# Table of mean nearest-neighbour distance, elastic constant C33 and Poisson's ratio for crystals of three elements

The following table gives mean nearest-neighbour distance, elastic constant C33 and Poisson's ratio for 11 crystals of three elements, as calculated by UPET 0.3.1 at the PET-OMat-S level.

```
crystal    structure  mean nearest-neighbour distance (Å)  C33 (GPa)  Poisson's ratio
TaSi5C6         P31m                                1.909      393.3           0.2273
AlGa4P5          I-4                                2.382      122.8           0.2338
Sc3In2N5      I4/mmm                                2.251      281.8           0.2358
ZnRu2Sn       P4/mmm                                2.694      267.2           0.3129
InNi2Cu       I4/mmm                                2.618      181.6           0.3259
MgTiPt2       P4/mmm                                2.755      188.4           0.3295
Ru4Ge3C           R3                                2.206      315.6           0.3399
InAuPd2       P4/mmm                                2.864      179.5           0.3423
Ta3Mn3Al2        R3m                                2.580      256.7           0.3445
TiCoN2          P3m1                                1.916      384.5           0.3762
CuAuSb2        P-3m1                                2.739      125.9           0.3894
```

The largest value of elastic constant C33 belongs to TaSi5C6 (393.3 GPa), the smallest to AlGa4P5 (122.8 GPa). A higher elastic constant C33 mostly goes with a smaller mean nearest-neighbour distance. MgTiPt2 departs from the tendency relative to AlGa4P5: elastic constant C33 188.4 GPa against 122.8 GPa, mean nearest-neighbour distance 2.755 Å against 2.382 Å. Its mean nearest-neighbour distance is thus larger although its elastic constant C33 is higher.